Calculated degree of spin polarisation near the Fermi level and volume per atom for crystals of three elements

This table lists the degree of spin polarisation near the Fermi level and volume per atom of 10 crystals of three elements, calculated with r2SCAN in GPAW.

```
crystal          structure  degree of spin polarisation (%)  volume per atom (Å³)
K2CoF4              I4/mmm                            100.0                 15.22
Tl2MoCl6             Fm-3m                            100.0                 26.47
LaVO3                 R-3c                            100.0                 12.08
FeCO3                 R-3c                            100.0                  9.65
CrPbO3    cubic perovskite                            100.0                 11.43
CeIr3B               Pm-3m                             75.3                 15.31
VRh2Sn              I4/mmm                             58.8                 15.37
BaCo2As2            I4/mmm                             30.3                 19.83
VFeO3                  R3c                             11.2                 10.12
CoPtMo2               P3m1                              1.9                 14.57
```

In this table, the degree of spin polarisation near the Fermi level and the volume per atom show no clear relation.